### Calculated band gap and elastic constant C12 for crystals that contain hafnium

The table below gives the band gap and elastic constant C12 of 11 crystals that contain hafnium, calculated with PBEsol in the unnamed code.

```
crystal     structure  band gap (eV)  C12 (GPa)
MgHfO3            R3c            5.1     122.91
HfGeO4          F-43m            4.6      91.03
HfO2           rutile            3.9     196.23
HfO2         fluorite            3.7     108.72
Ba3ZrHf2O9     P4/mmm            3.3      82.59
SrHf2PbO6      P4/mmm            3.2      83.50
HfTiZn2O6          R3            3.1     165.59
ZrHfSi2S8       I-4m2            1.5      31.20
HfTiAsC        P4/mmm            0.0     134.90
Ba2HfTaO6       Fm-3m            0.0      93.09
HfNb3CN3        Pm-3m            0.0     143.90
```

The band gap and the elastic constant C12 do not appear to be related in any consistent way here. The 8 crystals that contain oxygen have a mean band gap of 3.4 eV, against 0.5 eV for the rest.